## Crystals that contain oxygen, with calculated band gaps

The table below lists band gaps for 19 crystals that contain oxygen, calculated with MS2 in VASP 6.6.1. The crystal structures had been relaxed beforehand with a different method, rev-vdW-DF2. The column for mean atomic mass is obtained from the formula of each crystal and not from the calculations.

```
crystal   structure  band gap (eV)  mean atomic mass (u)
Mn2Sb2O5      P-3m1           0.00                    48
Pb2SeO        P-4m2           0.00                   127
ZnCdSnO3       P4mm           0.00                    57
ZnCuSnO3       P4mm           0.00                    49
Pb2TeO        P-4m2           0.00                   139
MgCuO2         P4mm           0.00                    30
Pb2SO         P-4m2           0.15                   116
CaZnSnO3       P4mm           0.18                    45
MoSiSnO6         R3           0.34                    38
WSiSnO6          R3           1.23                    47
GeO          Pmn2_1           1.25                    44
MgSnO2         P4mm           1.25                    44
InPO3           R3m           1.27                    39
SnO          Pmn2_1           1.35                    67
PbO            Cmce           1.64                   112
PbO          Pmn2_1           1.66                   112
PbO        wurtzite           1.73                   112
MgPbO2         P4mm           1.93                    66
LiCoPO4         I-4           2.78                    23
```

A plot of the mean atomic mass against the band gap for these crystals would show no clear trend. The series GeO 1.25 eV, SnO 1.35 eV, PbO (Pmn2_1) 1.66 eV replaces one element by the next heavier member of its group each time. The band gap increases at every step. A mean band gap of 0.06 eV is found for the 3 crystals that contain zinc, and one of 1.04 eV for the others.